Each of the 10 sheets that contain selenium in the table was calculated with rev-vdW-DF2 in VASP 6.6.1, and the columns give the density of states near the Fermi level, work function and mean nearest-neighbour distance that came out.

```
crystal            form  DOS within 0.2 eV of the Fermi level (states/eV per atom)  work function (eV)  mean nearest-neighbour distance (Å)
HfSnSe4        2 layers                                                        0.3                6.04                                 2.69
TiSn2Se6       2 layers                                                        0.3                5.91                                 2.64
TiSnSe3S   single layer                                                        0.2                5.90                                 2.53
CuSe       single layer                                                        0.7                5.84                                 2.44
NbSe2          2 layers                                                        0.9                5.80                                 2.61
NbW3Se4S4  single layer                                                        0.4                5.71                                 2.46
NbMoSe4    single layer                                                        0.7                5.70                                 2.56
NbWSe4         2 layers                                                        0.6                5.62                                 2.56
NbCrSe2S2      2 layers                                                        0.4                5.49                                 2.43
Bi3Se4         2 layers                                                        0.4                4.84                                 2.92
```

- The density of states near the Fermi level does not follow the mean nearest-neighbour distance in any clear way across these crystals.
- Bi3Se4 has the largest mean nearest-neighbour distance in the table, at 2.92 Å, and NbCrSe2S2 has the smallest mean nearest-neighbour distance, at 2.43 Å.
- The mean nearest-neighbour distance of CuSe (2.44 Å) is very close to that of NbCrSe2S2 (2.43 Å), while the density of states near the Fermi level is clearly different: 0.7 states/eV per atom for CuSe and 0.4 states/eV per atom for NbCrSe2S2.